**Crystals that contain fluorine, computed formation energy and minimum direct gap**

Calculated values of formation energy and minimum direct gap for 17 crystals that contain fluorine follow. Method: PBE. Program: VASP. Mean atomic mass: from the formula, not computed.

| crystal | structure | formation energy (eV/atom) | minimum direct gap (eV) | mean atomic mass (u) |
|---|---|---|---|---|
| MgGa2N2F2 | F-43m | -1.128 | 0.182 | 32.8 |
| BaGaCuF6 | P312 | -2.651 | 0.533 | 42.7 |
| K2Au2I3F3 | Fmm2 | -1.215 | 0.658 | 91.0 |
| GaCuAsF | I2_12_12_1 | -0.702 | 0.815 | 56.8 |
| BaSnF6 | P2/m | -2.753 | 1.027 | 46.3 |
| ZnHgPt2F12 | P-1 | -1.550 | 1.703 | 55.3 |
| CsSnPbF5 | Fmmm | -2.399 | 3.373 | 69.2 |
| HfPb3F10 | Pmmm | -2.797 | 3.473 | 70.7 |
| Cs2ScInF6 | Fm-3m | -3.068 | 4.337 | 54.0 |
| PbF2 | Pnma | -2.371 | 4.585 | 81.7 |
| Ca3PbF8 | Cmmm | -3.531 | 5.128 | 40.0 |
| RbK3F4 | Cmmm | -2.701 | 5.774 | 34.8 |
| CsRbGeF6 | P3m1 | -2.746 | 5.786 | 45.0 |
| KF | rock salt | -2.720 | 5.945 | 29.0 |
| BaLiGaF6 | P-31c | -3.160 | 6.201 | 36.4 |
| Ca3MgF8 | Cmmm | -3.766 | 6.507 | 24.7 |
| SrF2 | Pnma | -3.893 | 6.967 | 41.9 |

SrF2 has the largest minimum direct gap in the table (6.967 eV), and MgGa2N2F2 has the smallest minimum direct gap (0.182 eV). A larger minimum direct gap mostly goes with a lower formation energy in this table. PbF2 runs against this: its minimum direct gap is larger than that of BaSnF6 (4.585 eV against 1.027 eV), yet its formation energy is higher (-2.371 eV/atom against -2.753 eV/atom). Averaged over the 4 crystals that contain gallium, the minimum direct gap is 1.933 eV. Averaged over the others, it is 4.251 eV.